## Transverse speed of sound, elastic constant C13, elastic constant C11 and elastic constant C12 across a set of crystals of space group P-6m2

Below, 9 crystals of space group P-6m2 are compared by their transverse speed of sound, elastic constant C13, elastic constant C11 and elastic constant C12, each calculated with MACE-MPA-0 as implemented in MACE 0.3.16.

```
crystal,transverse speed of sound (km/s),C13 (GPa),C11 (GPa),C12 (GPa)
LiLa2ZnTl2,1.704,23.35,82.75,29.14
NdGaGe,2.548,40.28,127.40,48.67
Cr3Fe3Sn2,2.526,45.04,209.78,100.50
Nb2P3,3.739,123.99,223.34,73.62
TiNbAlC,4.196,77.68,281.68,115.04
Co2CuRu,3.004,97.72,329.68,148.91
TiCo6Mo,3.190,114.95,342.14,139.56
Cr3WN4,3.780,178.02,459.90,190.64
HfTi5N6,4.951,109.67,547.56,152.64
```

The highest transverse speed of sound in the table belongs to HfTi5N6 (4.951 km/s), and the lowest to LiLa2ZnTl2 (1.704 km/s). There is a general trend for the transverse speed of sound to be higher where the elastic constant C11 is higher. Still, there are departures from the trend, such as Co2CuRu and Nb2P3. Here Co2CuRu has the higher elastic constant C11, at 329.68 GPa against 223.34 GPa, while its transverse speed of sound is lower, at 3.004 km/s against 3.739 km/s.